The table lists 7 crystals that contain silicon with their minimum direct gaps, calculated with HSE03 in VASP. The calculations used structures previously relaxed with r2SCAN. The mean atomic mass is not a calculated result. It follows from the formula.

| crystal | structure | minimum direct gap (eV) | mean atomic mass (u) |
|---|---|---|---|
| SiGeO4 | P321 | 5.636 | 27 |
| SiC | P6_3mc | 4.171 | 20 |
| Hf2TiSiO8 | Cmm2 | 3.446 | 47 |
| Hf3Si3N8 | C2 | 2.718 | 52 |
| Si13Sn | R3 | 1.857 | 35 |
| Si5Sn3 | P-43m | 0.999 | 62 |
| W2MoSi6 | C222 | 0.855 | 70 |

The largest minimum direct gap in the table is found for SiGeO4 (5.636 eV), the smallest for W2MoSi6 (0.855 eV). The minimum direct gap and the mean atomic mass tend to move in opposite directions. SiGeO4 and SiC run against this. SiGeO4 has the larger minimum direct gap (5.636 eV against 4.171 eV), but its mean atomic mass, 27 u, is higher than the 20 u of SiC.